For 13 crystals that contain ruthenium I calculated the formation energy and density of states near the Fermi level with PBE in VASP 6.6.1. The results are in the table that follows. Unlike the calculated columns, the mean atomic mass needs nothing beyond the formula.

| crystal | structure | formation energy (eV/atom) | DOS within 0.2 eV of the Fermi level (states/eV per atom) | mean atomic mass (u) |
|---|---|---|---|---|
| Tl2Ru | I4_1/amd | 0.5351 | 0.667 | 169.9 |
| Co5Ru | P2/m | 0.1138 | 1.401 | 66.0 |
| NiIrRu2 | P-6m2 | 0.0709 | 1.123 | 113.3 |
| CrRu6Mo | Pmm2 | −0.0048 | 1.018 | 94.3 |
| NbRu2 | cubic Laves | −0.0343 | 1.252 | 98.3 |
| Ru2Ge3 | P-3m1 | −0.0854 | 0.531 | 84.0 |
| IrRuSiGe | P4mm | −0.2956 | 0.497 | 98.5 |
| NiPtRu3Si5 | P4mm | −0.4559 | 0.252 | 69.7 |
| ZrRuSi | P-62m | −0.9367 | 0.462 | 73.5 |
| Cr2AuRuO4 | C2/m | −1.1456 | 0.507 | 58.3 |
| SrCaRu2O6 | P4/mmm | −1.7388 | 0.404 | 42.6 |
| HfRuPb2O6 | Fm-3m | −1.7829 | 0.292 | 79.0 |
| Ca2TiRuO6 | I4/m | −2.4814 | 0.251 | 32.5 |

Sorting the table by formation energy puts most crystals in a similar order by density of states near the Fermi level, so a higher formation energy usually means a higher density of states near the Fermi level. One exception is Tl2Ru: its formation energy is higher than that of NbRu2 (0.5351 eV/atom against −0.0343 eV/atom), yet its density of states near the Fermi level is lower (0.667 states/eV per atom against 1.252 states/eV per atom). NiPtRu3Si5 and Cr2AuRuO4 do not follow the tendency either. With −0.4559 eV/atom against −1.1456 eV/atom, NiPtRu3Si5 has the higher formation energy, but its density of states near the Fermi level is lower, at 0.252 states/eV per atom compared with 0.507 states/eV per atom for Cr2AuRuO4.